Densities of states near the Fermi level of crystals that contain cadmium

We calculated the densities of states near the Fermi level of 6 crystals that contain cadmium with WC, using PySCF, and collect the values below. All crystals entered the calculations in structures previously relaxed with PBEsol. The mean atomic mass is not a result of the calculations. It follows directly from the formula.

```json
[
  {"crystal": "Cd3TeSeS", "structure": "P3m1", "DOS within 0.2 eV of the Fermi level (states/eV per atom)": 0.21, "mean atomic mass (u)": 96.0},
  {"crystal": "PrCdHg2", "structure": "Heusler", "DOS within 0.2 eV of the Fermi level (states/eV per atom)": 3.99, "mean atomic mass (u)": 163.6},
  {"crystal": "CdPbSeS", "structure": "P4/mmm", "DOS within 0.2 eV of the Fermi level (states/eV per atom)": 0.15, "mean atomic mass (u)": 107.7},
  {"crystal": "PrCdAu2", "structure": "Heusler", "DOS within 0.2 eV of the Fermi level (states/eV per atom)": 3.40, "mean atomic mass (u)": 161.8},
  {"crystal": "PrTl2Cd", "structure": "Heusler", "DOS within 0.2 eV of the Fermi level (states/eV per atom)": 3.94, "mean atomic mass (u)": 165.5},
  {"crystal": "CdPbTe2", "structure": "R-3m", "DOS within 0.2 eV of the Fermi level (states/eV per atom)": 0.15, "mean atomic mass (u)": 143.7}
]
```

The density of states near the Fermi level and the mean atomic mass tend to move together. Where the density of states near the Fermi level is higher, the mean atomic mass is mostly higher too. Cd3TeSeS and CdPbTe2 go against this tendency. Cd3TeSeS has the higher density of states near the Fermi level (0.21 states/eV per atom against 0.15 states/eV per atom), yet its mean atomic mass, 96.0 u, is lower than that of CdPbTe2, 143.7 u. Among the 3 crystals that contain praseodymium, the density of states near the Fermi level averages 3.78 states/eV per atom. Outside this group the average is 0.17 states/eV per atom.